Table of formation energy and lattice parameter a for crystals with the cubic perovskite structure that contain oxygen

Calculations with PBE, run in VASP 6.6.1, provide the formation energy and lattice parameter a of the 14 crystals with the cubic perovskite structure that contain oxygen below.

\begin{tabular}{lrr}
\hline
crystal & formation energy (eV/atom) & a (Å) \\
\hline
SrHfO3 & -3.3764 & 4.14 \\
SrZrO3 & -3.2740 & 4.17 \\
SrTiO3 & -3.1614 & 3.94 \\
YScO3 & -3.0713 & 4.02 \\
NdGaO3 & -2.4612 & 3.88 \\
TiSnO3 & -2.2075 & 3.95 \\
SrSnO3 & -2.1756 & 4.11 \\
NdCoO3 & -2.0849 & 3.79 \\
ScBiO3 & -2.0428 & 4.07 \\
TiGeO3 & -2.0036 & 3.88 \\
TaCdO3 & -1.9915 & 4.03 \\
BaBiO3 & -1.7967 & 4.42 \\
NaSbO3 & -1.4709 & 3.96 \\
GaInO3 & -1.0753 & 3.85 \\
\hline
\end{tabular}

In these crystals, the formation energy does not follow the lattice parameter a in any clear way. Of all entries, GaInO3 has the highest formation energy (-1.0753 eV/atom) and SrHfO3 the lowest formation energy (-3.3764 eV/atom).